This memo covers 9 crystals that contain tin. For each, density, mean nearest-neighbour distance and band gap were calculated with HSE06, using the unnamed code.

| crystal | structure | density (g/cm³) | mean nearest-neighbour distance (Å) | band gap (eV) |
|---|---|---|---|---|
| Ba2ZrSnO6 | Fm-3m | 6.72 | 2.24 | 5.9 |
| Zr3SnO8 | I-42m | 6.38 | 2.03 | 5.6 |
| Zr2TiSnO8 | Pmma | 5.51 | 2.03 | 3.6 |
| ZrSnO4 | Pmma | 6.11 | 2.07 | 3.6 |
| SnPbTe2 | P4/mmm | 7.23 | 3.22 | 0.3 |
| SnPb | I-4m2 | 9.13 | 3.12 | 0.0 |
| InSn | NiAs type | 6.67 | 3.09 | 0.0 |
| PdSn2 | fluorite | 8.46 | 2.80 | 0.0 |
| CuSn2 | fluorite | 7.42 | 2.80 | 0.0 |

The density ranges from 5.51 g/cm³ for Zr2TiSnO8 to 9.13 g/cm³ for SnPb. In most cases, a higher density goes with a larger mean nearest-neighbour distance. An exception: PdSn2 has a higher density than SnPbTe2 (8.46 g/cm³, 7.23 g/cm³), but a smaller mean nearest-neighbour distance (2.80 Å, 3.22 Å). The 4 crystals that contain oxygen have a mean density of 6.18 g/cm³. The others average 7.78 g/cm³.